For this table we took 17 crystals that contain niobium and ran PBEsol calculations in VASP to get their formation energy and mean nearest-neighbour distance. The mean atomic mass column came from the formulas, not from the calculations.

| crystal | formation energy (eV/atom) | mean atomic mass (u) | mean nearest-neighbour distance (Å) |
|---|---|---|---|
| HfTiNb2O8 (Cmm2) | −2.987 | 45.0 | 2.0127 |
| Zr2NbWC4 (C2/m) | −0.654 | 63.4 | 2.2278 |
| NbAl2Ni9 (P4/mmm) | −0.439 | 56.3 | 2.4875 |
| Ti3Nb3SnSb (R3) | −0.340 | 82.8 | 2.6707 |
| Nb8Ni2SiSn (P422) | −0.200 | 84.0 | 2.5498 |
| YNbPb2O6 (Fm-3m) | −2.327 | 69.2 | 2.1894 |
| NbVNi4 (Pmmn) | −0.254 | 63.1 | 2.5036 |
| HfNbPb2O6 (P4mm) | −2.344 | 78.2 | 2.1372 |
| TiNb3O8 (Pmmm) | −2.767 | 37.9 | 1.9986 |
| NbAlN2 (P-6) | −1.003 | 37.0 | 1.9747 |
| BaZrNbPbO6 (Pmm2) | −2.748 | 62.5 | 2.1692 |
| NbPS4 (I-4) | −0.349 | 42.0 | 2.1616 |
| ZrHf2NbN4 (Cmmm) | −1.793 | 74.6 | 2.2332 |
| Ta2Nb3P5 (C2/m) | −0.630 | 79.5 | 2.4623 |
| SrCa2Zr2Nb2O12 (R-3m) | −3.110 | 38.3 | 2.1059 |
| NbFe3 (Fm-3m) | −0.080 | 65.1 | 2.5177 |
| HfNbSnPbO6 (F-43m) | −2.300 | 69.3 | 2.1825 |

- For mean nearest-neighbour distance, the range ran from 1.9747 Å for NbAlN2 up to 2.6707 Å for Ti3Nb3SnSb.
- Crystals whose formation energy was higher usually had a mean nearest-neighbour distance that was larger as well, with some exceptions.
- An exception we marked was NbAlN2. Its formation energy of −1.003 eV/atom was higher than the −2.748 eV/atom of BaZrNbPbO6, but its mean nearest-neighbour distance of 1.9747 Å came out smaller than the 2.1692 Å of BaZrNbPbO6.
- Another case like that was NbPS4 versus ZrHf2NbN4. The formation energy of NbPS4 came out at −0.349 eV/atom and that of ZrHf2NbN4 at −1.793 eV/atom, so NbPS4 was ahead there, but the mean nearest-neighbour distance of NbPS4 was smaller at 2.1616 Å, compared with 2.2332 Å for ZrHf2NbN4.